## Crystals of two elements compared by volume per atom and density

Below are 11 crystals of two elements. Their volume per atom and density were calculated using r2SCAN as implemented in the unnamed plane-wave code.

```
crystal	volume per atom (Å³)	density (g/cm³)
SiS2 (Ibam)	26.53	1.92
FeSi (zinc blende)	18.95	3.68
SnSe (zinc blende)	38.09	4.31
CdS (wurtzite)	25.41	4.72
GaAs (P6_3/mmc)	22.57	5.32
SnSe2 (P4_2/mnm)	27.81	5.51
BaO (NiAs type)	20.54	6.20
NiSi (P4/nmm)	11.33	6.36
Nb3Sn (Cu3Au type)	18.77	8.79
Al3Pt2 (P-3m1)	15.94	9.81
Ta3Si (Cu3Au type)	16.72	14.18
```

SnSe has the largest volume per atom in the table (38.09 Å³), and NiSi the smallest volume per atom (11.33 Å³). On the whole, the volume per atom is smaller where the density is higher. One exception is SnSe2, whose density of 5.51 g/cm³ is higher than the 3.68 g/cm³ of FeSi, whilst its volume per atom, 27.81 Å³, is larger than 18.95 Å³. Although SnSe2 has the larger volume per atom, it is the denser of the two. The reason is its heavier atoms: the mean atomic mass is 92.22 u against 41.97 u for FeSi. SnSe and SiS2 go against the tendency too. Although the density of SnSe (4.31 g/cm³) is higher than that of SiS2 (1.92 g/cm³), the volume per atom of SnSe (38.09 Å³) is larger than that of SiS2 (26.53 Å³). Heavier atoms explain it: SnSe averages 98.84 u per atom and SiS2 only 30.74 u, so SnSe is denser in spite of its larger volume per atom. The mean volume per atom is 28.22 Å³ for the 3 crystals that contain tin and 19.75 Å³ for the others.